I calculated the volume per atom, density and minimum direct gap of 15 crystals that contain silver with r2SCAN, using VASP, and put the results in the table below. The mean atomic mass in the table is taken from the formula and is not a calculation result.

\begin{tabular}{lrrrrr}
\hline
crystal & structure & volume per atom (Å³) & density (g/cm³) & mean atomic mass (u) & minimum direct gap (eV) \\
\hline
CdAg2SiTe4 & I-4 & 31.581 & 5.696 & 108.3 & 1.0 \\
LaAg2BiSe2O2 & P4mm & 19.601 & 7.980 & 94.2 & 0.8 \\
Ag2SnBr6 & Fm-3m & 29.918 & 5.019 & 90.4 & 1.2 \\
Ag3Bi2SbS6 & P-3m1 & 21.853 & 6.685 & 88.0 & 1.0 \\
VAg3Se4 & I-43m & 21.232 & 6.750 & 86.3 & 0.2 \\
BaAg2S2 & P-3m1 & 24.269 & 5.709 & 83.4 & 1.3 \\
LuAgO2 & R-3m & 15.695 & 8.328 & 78.7 & 3.3 \\
CsAgCl2 & Cmcm & 29.995 & 4.314 & 77.9 & 3.2 \\
MgAg2HgAs2S6 & P1 & 22.232 & 4.872 & 65.2 & 1.8 \\
NaAgBrCl & R3m & 23.348 & 4.378 & 61.6 & 3.0 \\
Cu5Ag3O4 & C2 & 14.766 & 6.610 & 58.8 & 0.5 \\
Al4AgAu3O8 & Imm2 & 11.097 & 8.742 & 58.4 & 1.0 \\
NbInAg2O5 & P4mm & 14.431 & 6.437 & 55.9 & 0.5 \\
InAgSn2O6 & I-42m & 12.362 & 7.470 & 55.6 & 0.7 \\
AlGaAg2O4 & P-3m1 & 11.513 & 6.787 & 47.1 & 2.7 \\
\hline
\end{tabular}

I get the highest density for Al4AgAu3O8, 8.742 g/cm³, and the lowest density for CsAgCl2, 4.314 g/cm³. The volume per atom and the density run against each other fairly well: a larger volume per atom mostly means a lower density, with some exceptions.

It doesn't hold for every pair. For CdAg2SiTe4 I get a volume per atom of 31.581 Å³ and a density of 5.696 g/cm³, for NaAgBrCl a volume per atom of 23.348 Å³ and a density of 4.378 g/cm³, so CdAg2SiTe4 has the larger volume per atom but its density is higher. I would explain the higher density of CdAg2SiTe4 by its heavier atoms. They average 108.3 u, compared with 61.6 u in NaAgBrCl, which outweighs the larger volume per atom. Taking only the 7 crystals that contain oxygen, the average density is 7.479 g/cm³. The remaining crystals average 5.428 g/cm³. With a volume per atom of 21.853 Å³ for Ag3Bi2SbS6 and 22.232 Å³ for MgAg2HgAs2S6, the two are close, yet the density comes out at 6.685 g/cm³ and 4.872 g/cm³.